**A table of density and volume per atom for crystals of space group P-4m2 that contain arsenic**

This table gathers density and volume per atom for 10 crystals of space group P-4m2 that contain arsenic. All of them came from PBE calculations run in VASP 6.6.1.

| crystal | density (g/cm³) | volume per atom (Å³) |
|---|---|---|
| As2CO3 | 5.57 | 10.43 |
| B2As3 | 5.76 | 14.20 |
| AlBAs2 | 4.21 | 18.52 |
| As2Se | 5.48 | 23.11 |
| Ga3AlAs4 | 4.70 | 23.67 |
| Ga5InAs6 | 5.08 | 24.87 |
| Al3InAs4 | 4.12 | 24.96 |
| GaInAs2 | 5.22 | 26.61 |
| GaIn5As6 | 5.26 | 28.75 |
| AsTe2 | 5.82 | 31.42 |

Knowing the density of a crystal here said little about its volume per atom. Density equals the mean atomic mass divided by the volume per atom. With the mass in u and the volume in Å³, multiplying by 1.6605 gave the density in g/cm³.

The density ranged from 4.12 g/cm³ for Al3InAs4 to 5.82 g/cm³ for AsTe2. Averaged over the 3 crystals that contain aluminium, the density came to 4.34 g/cm³. For the others it was 5.46 g/cm³. B2As3 and AsTe2 had nearly the same density, 5.76 g/cm³ and 5.82 g/cm³, but clearly different volumes per atom: 14.20 Å³ and 31.42 Å³.